# Table of density and volume per atom for crystals that contain gallium

For 11 crystals that contain gallium, we worked out the density and volume per atom. The method was PBE, and the program was VASP 6.6.1. The table shows the values.

| crystal | density (g/cm³) | volume per atom (Å³) |
|---|---|---|
| Rb2ZnGaC6N6 (Fm-3m) | 2.4 | 19.9 |
| Ga2Cl3 (Pn-3m) | 2.8 | 29.3 |
| GaP (R3m) | 4.0 | 20.9 |
| Ga3S2 (P-6m2) | 4.1 | 22.0 |
| Ga5As2P3 (I-4m2) | 4.5 | 22.0 |
| Ga2AsSe4 (P6/mmm) | 5.5 | 22.9 |
| Ga2PdS2 (Cmmm) | 5.6 | 18.2 |
| Al4GaRu2 (P-3m1) | 5.7 | 15.9 |
| Nb4GaSe8 (F-43m) | 6.1 | 22.6 |
| InGaZnO4 (R3m) | 6.1 | 12.2 |
| GaInPb3 (R3m) | 7.0 | 38.2 |

Looking at the density and the volume per atom together, we find no clear relation between them. Density equals mean atomic mass divided by volume per atom. The mass is in u and the volume in Å³. Multiplying by 1.6605 gives g/cm³. GaInPb3 has the highest density in the table, at 7.0 g/cm³. Rb2ZnGaC6N6 has the lowest density, at 2.4 g/cm³.